## Table of mean nearest-neighbour distance, density, band gap and formation energy for crystals of space group P-42m

Below are the mean nearest-neighbour distance, density, band gap and formation energy of 9 crystals of space group P-42m. All values were calculated with LDA, using CP2K.

| crystal | mean nearest-neighbour distance (Å) | density (g/cm³) | band gap (eV) | formation energy (eV/atom) |
|---|---|---|---|---|
| Al2GaInN4 | 1.93 | 5.28 | 2.1 | −1.0827 |
| In4AsPN2 | 2.30 | 6.09 | 0.0 | −0.0278 |
| In4AsP2N | 2.35 | 5.56 | 0.0 | −0.0996 |
| AlGa2InP4 | 2.37 | 4.00 | 1.4 | −0.4106 |
| Zn5CdP4 | 2.42 | 5.13 | 0.0 | 0.0799 |
| AlGaIn2As4 | 2.49 | 5.24 | 0.2 | −0.2937 |
| Zn5CdAs4 | 2.51 | 6.03 | 0.0 | 0.1050 |
| Tl5CuSe8 | 2.56 | 7.38 | 0.0 | −0.1553 |
| Zn5CdSb4 | 2.68 | 6.24 | 0.0 | 0.2000 |

Highest value of formation energy: Zn5CdSb4, 0.2000 eV/atom. Lowest value: Al2GaInN4, −1.0827 eV/atom. In most cases, a crystal whose formation energy is higher has a smaller band gap. For the 3 crystals that contain gallium, the formation energy averages −0.5957 eV/atom, compared with 0.0170 eV/atom for all others. Calculations of this kind do not show whether all of these crystals can be made. Some of them exist only on paper.